## Calculated density and volume per atom for crystals of space group Cmmm

The table lists the density and volume per atom of 13 crystals of space group Cmmm, calculated with GFN1-xTB in tblite. Unlike the other columns, the mean atomic mass was derived from the formula rather than calculated.

| crystal | density (g/cm³) | volume per atom (Å³) | mean atomic mass (u) |
|---|---|---|---|
| ScTi3C4 | 4.898 | 10.0 | 29.6 |
| Ti4C3O | 5.153 | 9.8 | 30.4 |
| Ti2CN | 5.301 | 9.5 | 30.4 |
| ScTi3N4 | 5.445 | 9.3 | 30.6 |
| Ti3CN2 | 5.393 | 9.4 | 30.6 |
| Ti4CN3 | 5.447 | 9.4 | 30.7 |
| V4C3O | 6.052 | 8.8 | 32.0 |
| Ti4C3 | 4.865 | 11.1 | 32.5 |
| TiNbS4 | 3.995 | 18.6 | 44.8 |
| TiMoS4 | 3.969 | 19.0 | 45.3 |
| HfTi3N4 | 8.412 | 9.3 | 47.3 |
| W2MoS9 | 3.783 | 27.5 | 62.7 |
| TaNbW12 | 17.573 | 16.7 | 177.1 |

A higher density was, as a rule, accompanied by a smaller volume per atom. The tendency did not hold for TaNbW12 compared with Ti3CN2: with a higher density (17.573 g/cm³ against 5.393 g/cm³), TaNbW12 had a larger volume per atom, 16.7 Å³ against 9.4 Å³. Despite a larger volume per atom, TaNbW12 was denser than Ti3CN2. This was explained by the heavier atoms of TaNbW12, with a mean atomic mass of 177.1 u compared with 30.6 u, as density is mean atomic mass over volume per atom.